### Maximum atomic spin moment, maximum gap near the Fermi level and substitution energy in a set of point defects in crystals that contain silicon

What follows is a table of maximum atomic spin moment, maximum gap near the Fermi level and substitution energy for 8 point defects in crystals that contain silicon, computed with PBE in GPAW 26.7.0.

```
crystal    crystal structure                      defect  max. spin moment of an atom (μB)  max. gap near the Fermi level (eV)  substitution energy (eV)
SiO2                  P3_121  Al-doped, cell of 27 atoms                              0.12                                 5.3                       2.2
SiGeO4                C222_1   F-doped, cell of 24 atoms                              0.23                                 1.7                       0.8
Si5Ge7N16                 P1   C-doped, cell of 28 atoms                              0.24                                 1.9                       2.8
TiSiC2                  P3m1   P-doped, cell of 48 atoms                              0.11                                 0.3                      -0.2
ZnSiN2                Pna2_1   B-doped, cell of 32 atoms                              0.06                                 3.1                       3.0
Si                     I-43m  Ga-doped, cell of 46 atoms                              0.06                                 1.2                       1.2
Mg2SiGeN4                 Pc   C-doped, cell of 32 atoms                              0.21                                 2.4                       3.5
Si2GeO6                   C2  Al-doped, cell of 36 atoms                              0.09                                 4.4                      -1.2
```

Comparing substitution energy with maximum atomic spin moment across the table, I don't see a clear pattern. If you take the 4 crystals that contain germanium, their maximum atomic spin moment averages 0.19 μB, while the rest come to 0.09 μB. Defect energies are for the neutral state, taking the pure elements as the source and sink of atoms.